We calculated the net spin moment per atom, density and volume per atom of 10 crystals of two elements with PBE, using Quantum ESPRESSO. The values are collected below. Mean atomic masses come directly from the formulas, not from the calculations.

```
crystal	structure	mean atomic mass (u)	net moment per atom (μB)	density (g/cm³)	volume per atom (Å³)
CoAg	P4/mmm	83.40	0.90	9.53	14.529
CoCu3	R-3m	62.39	0.41	8.90	11.635
MnO2	Fd-3m	28.98	1.00	4.29	11.222
CoMo3	P4/mmm	86.70	0.50	9.84	14.630
Co2Pd	CdI2 type	74.76	1.28	9.85	12.601
CoRu4	R-3m	92.64	0.30	11.52	13.358
MnIn4	Im-3m	102.84	0.00	7.07	24.167
MnO2	rutile	28.98	1.00	5.05	9.534
Fe7Co	Cmmm	56.23	2.29	8.12	11.496
ZrCo	CsCl type	75.08	0.44	7.67	16.252
```

Sorting by net spin moment per atom roughly reverses the order by mean atomic mass: a larger net spin moment per atom mostly goes with a lower mean atomic mass. Compare CoAg and CoCu3: the net spin moment per atom of CoAg is larger (0.90 μB against 0.41 μB), while its mean atomic mass of 83.40 u is higher than the 62.39 u of CoCu3. The largest net spin moment per atom in the table belongs to Fe7Co (2.29 μB), the smallest to MnIn4 (0.00 μB).